Calculations with PBE in the unnamed code supply the density and volume per atom of 15 crystals of space group P4/mmm that contain boron, which the following table sets side by side. We take the mean atomic mass straight from each formula rather than from the calculations.

| crystal | mean atomic mass (u) | density (g/cm³) | volume per atom (Å³) |
|---|---|---|---|
| BeBC4 | 11.31 | 2.93 | 6.42 |
| PtB10 | 27.56 | 5.46 | 8.39 |
| HfB10 | 26.05 | 4.53 | 9.56 |
| SiB2 | 16.57 | 2.78 | 9.89 |
| ReB | 98.51 | 13.78 | 11.87 |
| TiB2 | 23.16 | 3.20 | 12.01 |
| BP2 | 24.25 | 3.08 | 13.07 |
| Y2ZnB4 | 40.92 | 4.98 | 13.64 |
| Al3WB2 | 47.73 | 5.53 | 14.34 |
| ScB2P3 | 26.58 | 3.01 | 14.67 |
| RbReB2 | 73.32 | 7.19 | 16.93 |
| OsB2Sb3 | 96.19 | 9.05 | 17.64 |
| Li2TlB | 57.27 | 5.33 | 17.85 |
| AlB2As3 | 45.56 | 3.93 | 19.26 |
| Ga2BAs3 | 62.50 | 5.28 | 19.66 |

Between SiB2, at 2.78 g/cm³, and ReB, at 13.78 g/cm³, lie the densities of all the other crystals. Crystals with a higher density mostly have a higher mean atomic mass as well. Compare PtB10 with AlB2As3. The density is higher for PtB10, 5.46 g/cm³ against 3.93 g/cm³, and still the mean atomic mass of PtB10 is lower: 27.56 u against 45.56 u. Why is AlB2As3 less dense than PtB10 when its atoms are heavier? Its volume per atom of 19.26 Å³ exceeds the 8.39 Å³ of PtB10, and since density is mean atomic mass divided by volume per atom, this accounts for it. Another exception involves TiB2 and ScB2P3. The density of TiB2 is higher, at 3.20 g/cm³ compared with 3.01 g/cm³, but its mean atomic mass is lower: 23.16 u versus 26.58 u. Extra space outweighs the extra mass. Each atom of ScB2P3 takes up 14.67 Å³, each atom of TiB2 only 12.01 Å³, so ScB2P3 ends up less dense despite its heavier atoms, because density is mean atomic mass over volume per atom.